Calculations with r2SCAN in GPAW provide the maximum atomic spin moment and band gap of the 12 crystals of space group Cmcm that contain oxygen shown in the table below. The column of mean atomic mass is obtained from the formula of each crystal rather than from the calculations.

| crystal | max. spin moment of an atom (μB) | band gap (eV) | mean atomic mass (u) |
|---|---|---|---|
| NaV2O5 | 0.574 | 0.448 | 25.61 |
| FePO4 | 4.154 | 0.573 | 25.14 |
| VPO4 | 1.842 | 0.606 | 24.32 |
| FeHO2 | 4.135 | 0.667 | 22.21 |
| TaFeO4 | 4.127 | 1.012 | 50.13 |
| CrSbO4 | 2.700 | 1.037 | 39.63 |
| MnSeO4 | 4.455 | 1.087 | 32.98 |
| VCdO3 | 0.998 | 1.089 | 42.27 |
| VCrO4 | 2.678 | 1.458 | 27.82 |
| CrAsO4 | 2.727 | 1.492 | 31.82 |
| CrPO4 | 2.739 | 1.798 | 24.49 |
| MgVO3 | 1.002 | 1.814 | 24.65 |

Within this set, the largest band gap belongs to MgVO3 (1.814 eV), while the smallest band gap is found for NaV2O5 (0.448 eV). No clear relation between the band gap and the mean atomic mass is evident in this table. A mean band gap of 1.446 eV is found for the 4 crystals that contain chromium, as against 0.912 eV for the rest of the table.